Computed transverse speed of sound, elastic constant C44 and volume per atom for a set of crystals that contain selenium

Calculated values (PET-OMAD-S, UPET 0.3.1) of the transverse speed of sound, elastic constant C44 and volume per atom are tabulated for 7 crystals that contain selenium.

```
crystal            transverse speed of sound (km/s)  C44 (GPa)  volume per atom (Å³)
HfSiSe (P4/nmm)                                 2.9       85.7                  17.6
MgSiSe3 (R-3)                                   2.6       26.5                  20.9
HgAl2Se4 (spinel)                               2.3       53.5                  22.7
CuAgHgSiSe4 (I-4)                               1.8       26.1                  23.5
Mg6Te2SeS3 (P31m)                               2.0       10.4                  26.3
KYSe2 (R-3m)                                    2.4       24.9                  28.1
CsLaSe2 (R-3m)                                  1.7       18.9                  35.0
```

Where the transverse speed of sound is higher, the volume per atom is mostly smaller. Against the tendency, the volume per atom of KYSe2 is larger than that of CuAgHgSiSe4 (28.1 Å³ against 23.5 Å³), although KYSe2 has the higher transverse speed of sound (2.4 km/s against 1.8 km/s). Transverse speed of sound: maximum for HfSiSe (2.9 km/s), minimum for CsLaSe2 (1.7 km/s).